The following table holds calculated mean nearest-neighbour distance and minimum direct gap for 9 crystals that contain selenium. We run all calculations with r2SCAN in VASP 6.6.1.

| crystal | mean nearest-neighbour distance (Å) | minimum direct gap (eV) |
|---|---|---|
| MgZn3Se2S2 (R3m) | 2.387 | 2.171 |
| MgZn2Se2S (Imm2) | 2.425 | 2.363 |
| ZrSnSe2S2 (P-4) | 2.466 | 1.469 |
| ZnIn4CdSe8 (C2) | 2.563 | 1.434 |
| Cd4Hg2SeS5 (P3m1) | 2.567 | 0.319 |
| BeCd4Te3Se2 (Cm) | 2.574 | 1.091 |
| ZnCd3Te2Se2 (Amm2) | 2.630 | 0.901 |
| Cd2SeS (Pmmn) | 2.745 | 0.372 |
| TlAg3Se2 (C2/m) | 2.749 | 0.741 |

- The table shows a tendency for minimum direct gap to fall where mean nearest-neighbour distance rises.
- One departure is seen for ZnCd3Te2Se2, whose mean nearest-neighbour distance of 2.630 Å is larger than the 2.567 Å of Cd4Hg2SeS5, while its minimum direct gap of 0.901 eV is larger than the 0.319 eV of Cd4Hg2SeS5.
- With 2.563 Å and 2.567 Å, ZnIn4CdSe8 and Cd4Hg2SeS5 hardly differ in mean nearest-neighbour distance. Their minimum direct gaps, 1.434 eV and 0.319 eV, differ clearly.
- TlAg3Se2 shows the largest mean nearest-neighbour distance in the table, at 2.749 Å, while MgZn3Se2S2 has the smallest, at 2.387 Å.